### Calculated density and mean nearest-neighbour distance of crystals of space group R-3m that contain mercury

For 11 crystals of space group R-3m that contain mercury, the density and mean nearest-neighbour distance are given in the following table. The values were obtained from calculations with PET-MAD-S 1.6 in UPET. It should be kept in mind that the mean atomic mass follows from the formula and is not a result of the calculations.

| crystal | density (g/cm³) | mean nearest-neighbour distance (Å) | mean atomic mass (u) |
|---|---|---|---|
| CdHgC2N4 | 5.99 | 1.52 | 49.1 |
| AlHgO2 | 9.39 | 2.14 | 64.9 |
| BaHgO2 | 6.44 | 2.15 | 92.5 |
| ZnHgSe2 | 8.28 | 2.72 | 106.0 |
| HgPbS2 | 8.23 | 2.84 | 118.0 |
| K4HgP2 | 2.80 | 2.90 | 59.8 |
| HgPbSe2 | 8.85 | 2.95 | 141.4 |
| MgHgTe2 | 7.17 | 3.01 | 120.0 |
| HgPbTe2 | 8.68 | 3.14 | 165.7 |
| Y4InAgHg2 | 8.04 | 3.14 | 122.4 |
| Ba4CdHgSn2 | 6.06 | 3.64 | 137.5 |

The largest mean nearest-neighbour distance in the table is found for Ba4CdHgSn2 (3.64 Å), and the smallest mean nearest-neighbour distance for CdHgC2N4 (1.52 Å). A larger mean nearest-neighbour distance mostly goes with a higher mean atomic mass in this table, but not in every case.

The trend does not hold everywhere. Compared with BaHgO2, K4HgP2 has a larger mean nearest-neighbour distance (2.90 Å against 2.15 Å), but its mean atomic mass is lower (59.8 u against 92.5 u). A further exception is found for Y4InAgHg2 and HgPbSe2. The larger mean nearest-neighbour distance is held by Y4InAgHg2 (3.14 Å against 2.95 Å), yet its mean atomic mass is lower: 122.4 u compared with 141.4 u for HgPbSe2. K4HgP2 and HgPbSe2 have nearly the same mean nearest-neighbour distance, 2.90 Å and 2.95 Å, but clearly different values of mean atomic mass: 59.8 u for K4HgP2 and 141.4 u for HgPbSe2. The series HgPbS2 2.84 Å, HgPbSe2 2.95 Å, HgPbTe2 3.14 Å shows what happens when one element is moved down its group of the periodic table: the mean nearest-neighbour distance increases at every step.

Whether all of these crystals can be made is not shown by calculations of this kind, and some of them exist only on paper.